So far, 17 crystals that contain nickel have been calculated with PBEsol in CP2K 2026.2, and their density of states near the Fermi level, Fermi velocity and formation energy are listed in the table. Only the mean atomic mass does not come from the calculations, since it follows directly from the formula.

| crystal | structure | DOS within 0.2 eV of the Fermi level (states/eV per atom) | mean atomic mass (u) | mean Fermi velocity (×10⁵ m/s) | formation energy (eV/atom) |
|---|---|---|---|---|---|
| Al3Ni | R-3m | 0.288 | 35 | 7.1 | -0.2188 |
| NiPdSiGe | Pmm2 | 0.296 | 66 | 6.2 | -0.3565 |
| Al2NiRu | P4/mmm | 0.350 | 53 | 5.3 | -0.6611 |
| FeNiB2 | Amm2 | 0.373 | 34 | 3.6 | -0.3721 |
| MnZnNi2 | Pmmm | 0.418 | 59 | 4.7 | -0.1905 |
| HfNiSi2 | P4/mmm | 0.462 | 73 | 5.1 | -0.5329 |
| AlNiCu2 | P4/mmm | 0.474 | 53 | 5.4 | -0.2921 |
| TaNiSi2 | P4/mmm | 0.607 | 74 | 4.1 | -0.3121 |
| MnNi2Si | Heusler | 0.654 | 50 | 4.1 | -0.4162 |
| AlNiRuW | F-43m | 0.734 | 93 | 3.0 | 0.0575 |
| NiIrRu2 | P-6m2 | 1.019 | 113 | 4.1 | 0.0746 |
| Mn2NiCu | R3m | 1.212 | 58 | 2.5 | 0.0806 |
| Ti2ZnNi | P4/mmm | 1.221 | 55 | 2.0 | -0.2806 |
| NiRu2Mo | P-6m2 | 1.297 | 89 | 3.1 | 0.1382 |
| Ni2Pd | Immm | 1.571 | 75 | 2.6 | 0.0457 |
| NiPd | P4/mmm | 1.598 | 83 | 2.9 | 0.0326 |
| Ni2Pd | P-3m1 | 1.639 | 75 | 2.6 | 0.0740 |

Among these crystals, Al3Ni has the highest Fermi velocity (7.1 ×10⁵ m/s) and Ti2ZnNi the lowest (2.0 ×10⁵ m/s). Crystals with a higher Fermi velocity mostly have a lower density of states near the Fermi level, though not in every case.

Against this trend, AlNiCu2 has a higher Fermi velocity than FeNiB2 (5.4 ×10⁵ m/s and 3.6 ×10⁵ m/s), but its density of states near the Fermi level of 0.474 states/eV per atom is higher than the 0.373 states/eV per atom of FeNiB2. For the rest of the table the mean Fermi velocity is 3.7 ×10⁵ m/s, whereas the 4 crystals that contain aluminium average 5.2 ×10⁵ m/s.